**A look at mean nearest-neighbour distance and surface energy in films that contain carbon**

The following table brings together 12 films that contain carbon, with mean nearest-neighbour distance and surface energy for each, as calculated with PET-OMat-S in the program UPET 0.3.1.

| crystal | crystal structure | film | mean nearest-neighbour distance (Å) | surface energy (J/m²) |
|---|---|---|---|---|
| Ca2Y2As2C(11-20) | P-6m2 | 4.2 Å | 2.5686 | 0.58 |
| ZrHfC2(11-20) | R-3m | 4.9 Å | 2.2489 | 3.33 |
| Si3Ge4C(11-20) | R3m | 9.4 Å | 2.2241 | 0.53 |
| Zr2Hf2C3N(11-20) | R-3m | 8.2 Å | 2.2069 | 3.07 |
| TaNb2C3(10-10) | P-3m1 | 8.2 Å | 2.1077 | 2.89 |
| Si6GeC(010) | Cm | 5.6 Å | 2.1043 | 1.22 |
| Ti5VC6(010) | C2/m | 4.5 Å | 2.0855 | 3.45 |
| Si2Ge2SnC(100) | Imm2 | 3.8 Å | 2.0597 | 0.81 |
| Ti3CN2(100) | C2/m | 9.0 Å | 2.0501 | 3.15 |
| SiC(001) | rock salt | 4.1 Å | 1.9891 | 1.15 |
| SiGe5C6(10-10) | P31m | 14.3 Å | 1.7624 | 1.08 |
| CaC2(010) | C2/c | 8.2 Å | 1.6762 | 0.86 |

Of all the crystals listed, Ti5VC6(010) has the highest surface energy, namely 3.45 J/m², and Si3Ge4C(11-20) the lowest, namely 0.53 J/m². The mean nearest-neighbour distance and the surface energy show no clear connection in this table. The 5 crystals in the table that contain silicon have a mean surface energy of 0.96 J/m², compared with 2.48 J/m² for the rest.